Density and volume per atom of crystals of space group Cmmm

For 13 crystals of space group Cmmm I calculated the density and volume per atom with PBE, running the calculations in the unnamed code. The table lists the results. Note on the mean atomic mass: it is derived from the formula, not from the calculations.

| crystal | density (g/cm³) | volume per atom (Å³) | mean atomic mass (u) |
|---|---|---|---|
| PdWSi5 | 6.8 | 15.0 | 62 |
| AlGaC4N4 | 2.4 | 13.7 | 20 |
| B3As2 | 4.4 | 13.7 | 36 |
| BC5 | 1.6 | 12.1 | 12 |
| WMo5 | 11.6 | 15.9 | 111 |
| Pb | 9.7 | 35.6 | 207 |
| Ge | 6.2 | 19.4 | 73 |
| B2P | 2.8 | 10.6 | 18 |
| Nb2Si2O | 6.1 | 14.1 | 52 |
| MgZn3O4 | 5.9 | 10.0 | 36 |
| Mg2H3 | 1.2 | 14.8 | 10 |
| GaB8 | 2.7 | 10.8 | 17 |
| BeS | 2.6 | 13.4 | 21 |

In this table Pb reaches the largest volume per atom, 35.6 Å³, while MgZn3O4 has the smallest volume per atom, 10.0 Å³. I see a tendency for crystals with a larger volume per atom to have a higher mean atomic mass too, with some exceptions. This does not hold for Mg2H3 and MgZn3O4: Mg2H3 has the larger volume per atom of the two, 14.8 Å³ against 10.0 Å³, and still the lower mean atomic mass, 10 u against 36 u.